# Computed band gaps across crystals that contain zirconium

Calculations with B3LYP in VASP 6.6.1 give the band gaps shown here. The set holds 18 crystals that contain zirconium. Structure relaxation was done separately, with PBEsol. Unlike the other values, the mean atomic mass is not computed. It is read off the formula.

| crystal | structure | band gap (eV) | mean atomic mass (u) |
|---|---|---|---|
| BaZrPb2Se7 | Imma | 0.837 | 108.7 |
| Mg2ZrSnO6 | Fm-3m | 2.690 | 35.5 |
| Sr2ZrTiO6 | P4/mmm | 3.564 | 41.0 |
| ZrTiPb2O6 | Amm2 | 3.876 | 64.9 |
| ZrTiO4 | Cmmm | 3.894 | 33.8 |
| ZrTiO4 | P2_1/c | 3.993 | 33.8 |
| Sr3ZrTi2O9 | P-3m1 | 4.044 | 39.6 |
| Ba4ZrHf2TiO12 | I4/mmm | 4.245 | 61.9 |
| Ba2ZrTiO6 | P4mm | 4.258 | 51.0 |
| ZrHf2SnO8 | Pmmm | 4.444 | 57.9 |
| ZrSi4GeN8 | F-43m | 4.765 | 27.7 |
| Ba2ZrHfO6 | Fm-3m | 5.270 | 64.0 |
| ZrO2 | P4_2/nmc | 6.038 | 41.1 |
| ZrHfO4 | Pmmn | 6.203 | 55.6 |
| Zr2HfO6 | C2 | 6.304 | 50.8 |
| ZrHf3O8 | C2/c | 6.371 | 62.9 |
| ZrHf3O8 | P-42m | 6.390 | 62.9 |
| ZrHfSi2O8 | I-4m2 | 6.955 | 37.8 |

No clear link between mean atomic mass and band gap appears here. The largest band gap belongs to ZrHfSi2O8 (6.955 eV). The smallest band gap belongs to BaZrPb2Se7 (0.837 eV).